**Results for silicon vacancies: defect formation energy and density of states near the Fermi level**

Below are the defect formation energy and density of states near the Fermi level of 9 silicon vacancies. They were calculated, not measured. The method was LDA, and the program was GPAW 26.7.0.

| crystal | crystal structure | defect | defect formation energy (eV) | DOS within 0.4 eV of the Fermi level (states/eV per atom) |
|---|---|---|---|---|
| Si3GeSnC3 | P3m1 | Si vacancy (site 1 of 3), cell of 31 atoms | 4.045 | 0.170 |
| Si3Ge4Sn | P3m1 | Si vacancy (site 3 of 3), cell of 31 atoms | 2.399 | 0.185 |
| WSi2 | I4/mmm | Si vacancy, cell of 26 atoms | 2.865 | 0.331 |
| Co3NiSi8 | Pm-3m | Si vacancy, cell of 23 atoms | 2.765 | 0.365 |
| Ta5Si3 | I4/mcm | Si vacancy (10-fold site), cell of 31 atoms | 4.534 | 0.372 |
| NbSi2 | I4/mmm | Si vacancy, cell of 26 atoms | 3.202 | 0.422 |
| CoSi2 | fluorite | Si vacancy, cell of 23 atoms | 2.886 | 0.432 |
| Mo3Si | Pm-3n | Si vacancy, cell of 31 atoms | 3.771 | 0.475 |
| TiCoNi2Si2 | Pmc2_1 | Si vacancy (next to 1 Co, 4 Ni and 4 Ti), cell of 23 atoms | 2.687 | 0.805 |

The highest defect formation energy in the table belongs to the Si vacancy in Ta5Si3, with 4.534 eV. The lowest belongs to the Si vacancy in Si3Ge4Sn, with 2.399 eV. The defect formation energy and the density of states near the Fermi level show no clear relation in this table. Taken together, the 3 crystals that contain cobalt average 2.779 eV in defect formation energy. The remaining crystals average 3.469 eV.

Defect charge: neutral. Reference for exchanged atoms: the pure elements.